# Formation energy, band gap and density in a set of crystals that contain oxygen

For 8 crystals that contain oxygen, the formation energy, band gap and density were calculated with PBEsol using GPAW 26.7.0, and the results are collected in the table below. Mean atomic masses are included for reference. They are fixed by the composition and do not come from the calculations.

| crystal | formation energy (eV/atom) | band gap (eV) | density (g/cm³) | mean atomic mass (u) |
|---|---|---|---|---|
| Zn2Cd2GeSnO8 (Pmm2) | -1.446 | 0.6 | 6.548 | 48 |
| LaSn2O6 (I-42m) | -1.902 | 0.0 | 6.109 | 52 |
| MoO3 (P4/nmm) | -1.955 | 0.0 | 4.270 | 36 |
| Al2FeBiO6 (R3) | -2.049 | 0.7 | 6.715 | 41 |
| ZrSnO3 (cubic perovskite) | -2.390 | 1.7 | 6.121 | 52 |
| LaYSc2O6 (R3) | -3.457 | 4.1 | 4.817 | 41 |
| ZrHfO4 (Pmmn) | -3.525 | 4.2 | 8.422 | 56 |
| HfO2 (Pca2_1) | -3.544 | 4.3 | 10.540 | 70 |

In terms of density, HfO2 (10.540 g/cm³) and MoO3 (4.270 g/cm³) mark the two ends of the range. There is a general tendency for the mean atomic mass to be higher where the density is higher, although the pattern is not strict. An exception is Al2FeBiO6 compared with LaSn2O6: although the density of Al2FeBiO6 is higher (6.715 g/cm³ against 6.109 g/cm³), its mean atomic mass is lower (41 u against 52 u). Despite its heavier atoms, LaSn2O6 is less dense than Al2FeBiO6, since its volume per atom of 14.264 Å³ exceeds the 10.258 Å³ of Al2FeBiO6 by enough to outweigh the difference in mass.

It should be borne in mind that some of these crystals exist only on paper, as calculations such as these cannot establish whether each can be made.